Below, the band gap and mean nearest-neighbour distance are listed for 8 crystals of space group P-3m1. These values were obtained from calculations with revPBE in VASP.

```
crystal     band gap (eV)  mean nearest-neighbour distance (Å)
Cd2PbSe2S           0.317                                2.898
MgNb2Pb3O9          2.712                                2.133
Hg2PbSe2S           0.000                                2.927
Mg2PbSe2S           1.187                                2.806
Ba3MgNb2O9          2.784                                2.191
Sr3MgNb2O9          2.794                                2.155
Y2O3                4.188                                2.291
Zn2PbSe2S           0.000                                2.753
```

Where the band gap is larger, the mean nearest-neighbour distance is mostly smaller. Against this tendency, Y2O3 has a larger band gap than MgNb2Pb3O9 (4.188 eV against 2.712 eV) and still a larger mean nearest-neighbour distance (2.291 Å against 2.133 Å). When one element is exchanged for heavier members of the same group, as in Zn2PbSe2S 2.753 Å, Cd2PbSe2S 2.898 Å, Hg2PbSe2S 2.927 Å, the mean nearest-neighbour distance rises at each step.